The table below lists the density of states near the Fermi level, density and lattice parameter a of 17 crystals of the NiAs type, calculated with SCAN in VASP 6.6.1.

```
crystal  DOS within 0.2 eV of the Fermi level (states/eV per atom)  density (g/cm³)   a (Å)
InBi                                                          0.56              8.8  4.2835
NiBi                                                          0.59             11.7  4.0834
RhSn                                                          0.36              9.7  3.9117
CuPt                                                          1.20             14.6  3.8003
TaS                                                           0.57             11.7  3.2240
NiAs                                                          0.46              8.1  3.5774
BeTe                                                          0.14              5.9  3.8441
PdSn                                                          0.45              9.4  4.0826
MoN                                                           0.83              9.1  2.8936
NbC                                                           0.44              7.7  3.1288
NiSb                                                          0.45              8.9  3.9068
PtSb                                                          0.40             12.9  4.1620
HfN                                                           0.24             14.1  3.1204
RuSi                                                          0.46              7.7  3.3035
NbAs                                                          0.45              7.9  3.4195
NiSn                                                          0.49              8.8  3.9301
AuSn                                                          0.30             11.7  4.3182
```

In this table, the density and the lattice parameter a show no clear relation to each other. Along NiAs 3.5774 Å, NiSb 3.9068 Å, NiBi 4.0834 Å, where only one element changes and it descends its group, the lattice parameter a increases at every step. For the 4 crystals that contain tin, the mean lattice parameter a is 4.0606 Å, and for all the others it is 3.5959 Å.